### Mean nearest-neighbour distance and density for a set of crystals of four elements

The entries in the table are the mean nearest-neighbour distance and density of 8 crystals of four elements, computed with r2SCAN in the unnamed code.

```
crystal      structure  mean nearest-neighbour distance (Å)  density (g/cm³)
Sr2H3Se6N        P-62m                                 1.89             4.19
ZrTiZn2O6         C2/m                                 1.94             4.88
TiZn2SnO6           R3                                 1.96             6.00
Li2BiAsO6         P4/m                                 1.97             5.99
Si3Ge2Sn2C3        R3m                                 2.09             4.98
Al6Sb3AsP2        P31m                                 2.47             3.65
Cd6TeSeS4         C222                                 2.59             5.09
In2AgAsSe2       I-4m2                                 2.63             5.59
```

The density does not follow the mean nearest-neighbour distance in any recognisable way here. The 3 crystals that contain oxygen have a mean density of 5.62 g/cm³, compared with 4.70 g/cm³ for the rest. With 1.94 Å and 1.96 Å, ZrTiZn2O6 and TiZn2SnO6 are close in mean nearest-neighbour distance, yet their density is 4.88 g/cm³ and 6.00 g/cm³ respectively. These results say nothing about whether all of the crystals can be made. A number of them exist only on paper.